This table collects 6 crystals of space group Cmmm. Their densities of states near the Fermi level were calculated with CP2K at the rev-vdW-DF2 level. We started from structures that had been relaxed with PBEsol. The mean atomic mass column needs no calculation of its own, since the formula fixes it.

```
crystal	mean atomic mass (u)	DOS within 0.2 eV of the Fermi level (states/eV per atom)
Al3Ni2Pt	65.57	0.38
HfTiN	80.12	0.45
ZnAl	46.18	0.36
ZrHf3C4	84.34	0.14
AlIn	70.90	0.46
Al4Ni3Pt	59.89	0.37
```

The highest density of states near the Fermi level in this set belongs to AlIn (0.46 states/eV per atom). The lowest belongs to ZrHf3C4 (0.14 states/eV per atom). The mean atomic mass does not follow the density of states near the Fermi level in any obvious pattern within this set.